Below are PBEsol results for 11 films with (100) faces. The calculations were run in VASP 6.6.1 and give the surface energy and mean nearest-neighbour distance of each crystal.

```
crystal          crystal structure    film  surface energy (J/m²)  mean nearest-neighbour distance (Å)
CePt2Si2(100)               P4/nmm   8.4 Å                    1.6                                2.521
Hf5NbN6(100)                  C2/m   9.5 Å                    3.0                                2.158
NiSi(100)                     Pmmn   4.4 Å                    1.8                                2.301
AgAu3Pd2(100)                 C2/m   4.6 Å                    1.2                                2.777
MnAs(100)                     Pnma  10.8 Å                    2.1                                2.385
CoIrSi2(100)                  P2_1   4.6 Å                    1.8                                2.326
AlAg3(100)                  I4/mmm   6.0 Å                    1.2                                2.775
RuO2(100)                 P4_2/mnm   6.7 Å                    1.7                                1.907
NbAs2(100)                    C2/m   8.1 Å                    1.6                                2.613
PdPtAs4(100)                   P-1  16.7 Å                    1.3                                2.424
ZrHf3Ti2N6(100)               C2/m   9.4 Å                    3.0                                2.124
```

In this table, the mean nearest-neighbour distance mostly falls as the surface energy rises. A few crystals may depart from this. MnAs(100) and RuO2(100) run against this trend. MnAs(100) has the higher surface energy (2.1 J/m² against 1.7 J/m²). Yet its mean nearest-neighbour distance is larger, at 2.385 Å against 1.907 Å.